### The electron affinity and mean nearest-neighbour distance of films that contain potassium

Here we summarize PBEsol calculations in GPAW of the electron affinity and mean nearest-neighbour distance for 12 films that contain potassium.

```
crystal           crystal structure                     film  electron affinity (eV)  mean nearest-neighbour distance (Å)
Cs2KI3(001)                       –  10 Å, Cs at the surface                   1.008                                 3.50
KCl(110)                  CsCl type                    7.9 Å                   1.254                                 3.20
KCSN(010)                      Pbcm                    9.9 Å                   1.825                                 1.70
RbKZn2P2(11-20)                   –   8 Å, Rb at the surface                   2.147                                 2.55
KTlO(010)                      C2/m                    7.2 Å                   2.268                                 2.38
KTlCl2(10-10)                 P-3m1                   15.0 Å                   2.514                                 3.03
KInS2(110)                    I-42d                    7.6 Å                   2.921                                 2.56
KCrS2(11-20)                   R-3m                    7.2 Å                   3.188                                 2.50
KLiNb2Se4(11-20)              P-3m1                    7.0 Å                   3.276                                 2.61
RbK2In3Te6(101)                   –    8 Å, K at the surface                   3.413                                 2.94
KFeCl3(001)                    Pnma                   14.2 Å                   4.037                                 2.53
KAg2SbTe4(100)                I-42m                   11.0 Å                   4.258                                 2.81
```

In this table there is no clear relation between the mean nearest-neighbour distance and the electron affinity. For RbKZn2P2(11-20) and KFeCl3(001), the mean nearest-neighbour distance hardly differs (2.55 Å against 2.53 Å), whereas the electron affinity does (2.147 eV against 4.037 eV). Of all the crystals listed, KAg2SbTe4(100) has the largest electron affinity (4.258 eV) and Cs2KI3(001) the smallest (1.008 eV).